### Mean nearest-neighbour distance and energy above the bulk for single layers

Calculated values of mean nearest-neighbour distance and energy above the bulk follow for 18 single layers. Method: SevenNet-l3i5+D3(BJ). Program: SevenNet 0.13.0.

```
crystal    mean nearest-neighbour distance (Å)  energy above the bulk (J/m²)
Cd2I3Cl                                   2.89                           0.2
MgCl2                                     2.51                           0.2
CdCl2                                     2.66                           0.2
Zn2PBr                                    2.38                           0.3
Zr2BrN2Cl                                 2.38                           0.3
Ga3SeS2                                   2.36                           0.3
SnSe2                                     2.73                           0.3
GaBiCS                                    2.18                           0.4
ZnSnSe2                                   2.55                           0.4
MoTe4Br                                   2.78                           0.4
PtSn2Se5S                                 2.53                           0.4
BiSbTe2Se                                 3.01                           0.4
LuNbS6                                    2.32                           0.4
Sb2Te2S                                   2.90                           0.5
MoS2                                      2.41                           0.5
MoSe2                                     2.53                           0.5
GeP                                       2.35                           0.5
Sb4Se3S3                                  2.58                           0.6
```

The mean nearest-neighbour distance ranges from 2.18 Å for GaBiCS to 3.01 Å for BiSbTe2Se. The mean nearest-neighbour distance and the energy above the bulk appear unrelated across this table.